**Computed density and lattice parameter a for crystals of space group R-3m that contain nitrogen**

I ran r2SCAN+rVV10 calculations in VASP for 8 crystals of space group R-3m that contain nitrogen, and the table below gives the density and lattice parameter a that came out of them. I included the mean atomic mass, though it comes from the formula alone and not from the calculations.

| crystal | mean atomic mass (u) | density (g/cm³) | a (Å) |
|---|---|---|---|
| Mo2N | 68.6 | 9.5 | 2.88 |
| ZrGeN2 | 48.0 | 6.2 | 3.26 |
| ZrTi6N7 | 34.0 | 5.7 | 3.03 |
| Ca2N | 31.4 | 2.2 | 3.59 |
| MgTiN2 | 25.0 | 4.3 | 3.01 |
| Sr2N | 63.1 | 3.6 | 3.83 |
| Ba2N | 96.2 | 4.6 | 3.98 |
| W2N | 127.2 | 17.5 | 2.88 |

The density and the lattice parameter a broadly run against each other here, so that a higher density usually comes with a smaller lattice parameter a. ZrGeN2 and MgTiN2 go against the trend. With a density of 6.2 g/cm³, ZrGeN2 lies above MgTiN2 at 4.3 g/cm³, while its lattice parameter a is larger, at 3.26 Å against 3.01 Å. With each step down the group for the one element that changes, the lattice parameter a increases, as the series Ca2N 3.59 Å, Sr2N 3.83 Å, Ba2N 3.98 Å shows.